Crystals that contain boron compared by volume per atom and Fermi velocity

The values in the following table, the volume per atom and Fermi velocity of 12 crystals that contain boron, were obtained from LDA calculations in VASP 6.6.1. The volumes here come from LDA, which typically makes them slightly smaller than measured and the densities slightly higher.

```
crystal          volume per atom (Å³)  mean Fermi velocity (×10⁵ m/s)
CrWB2 (Amm2)                      9.1                             4.2
HfWB2 (Amm2)                     11.1                             5.0
CoCuBC (Amm2)                     7.9                             2.7
VB (Cmcm)                         8.7                             4.0
CoNiB2 (P4/mmm)                   7.4                             3.4
ZrVB2 (P4/mmm)                   11.7                             6.2
OsBC (P-6m2)                      9.0                             5.6
Ru2BC (R-3m)                      9.7                             5.0
GaBSbAs (P3m1)                   19.1                             8.4
CoB (Cmcm)                        7.4                             3.5
NiB (Cmcm)                        7.7                             4.9
FeNiB2 (Amm2)                     7.6                             2.3
```

For NiB and FeNiB2, the volumes per atom nearly agree at 7.7 Å³ and 7.6 Å³, while the Fermi velocities, 4.9 ×10⁵ m/s and 2.3 ×10⁵ m/s, are clearly apart. On the whole, the Fermi velocity is higher where the volume per atom is larger, although the rule is not strict. One exception is CoCuBC, which has a larger volume per atom than CoB (7.9 Å³ against 7.4 Å³) but a lower Fermi velocity (2.7 ×10⁵ m/s against 3.5 ×10⁵ m/s). Averaged over the 3 crystals that contain nickel, the volume per atom comes to 7.6 Å³. For the remaining crystals the mean is 10.4 Å³.